# Density of states near the Fermi level, mean nearest-neighbour distance and density across a set of crystals of space group P4/nmm

None of the values in this table are measured. The density of states near the Fermi level, mean nearest-neighbour distance and density of these 8 crystals of space group P4/nmm come from PBE calculations carried out in GPAW 26.7.0. The mean atomic mass in the table is not a calculated result. It follows directly from the chemical formula.

| crystal | DOS within 0.2 eV of the Fermi level (states/eV per atom) | mean nearest-neighbour distance (Å) | mean atomic mass (u) | density (g/cm³) |
|---|---|---|---|---|
| KZn2Ga2 | 0.5 | 2.8099 | 61.9 | 4.644 |
| MgCuAs | 0.1 | 2.6109 | 54.3 | 5.320 |
| ZrPdP2 | 0.5 | 2.6092 | 64.9 | 6.701 |
| TiCd | 0.6 | 2.8716 | 80.1 | 6.986 |
| TiRuGe | 0.5 | 2.6071 | 73.9 | 7.520 |
| Cu2As | 0.4 | 2.4901 | 67.3 | 7.683 |
| MnWAs | 1.0 | 2.4848 | 104.6 | 12.266 |
| CuW | 0.6 | 2.5986 | 123.7 | 14.268 |

You will see that density and mean atomic mass tend to rise together: where the density is higher, the mean atomic mass is mostly higher as well. The tendency does not hold everywhere. Take Cu2As and TiCd: Cu2As has the higher density, 7.683 g/cm³ against 6.986 g/cm³, but its mean atomic mass of 67.3 u is lower than the 80.1 u of TiCd. TiCd is less dense than Cu2As even though its atoms are heavier. The reason is that they take up more room, with a volume per atom of 19.05 Å³ against 14.55 Å³. Density is mean atomic mass over volume per atom, so the extra volume more than offsets the extra mass. The density runs from 4.644 g/cm³ for KZn2Ga2 up to 14.268 g/cm³ for CuW.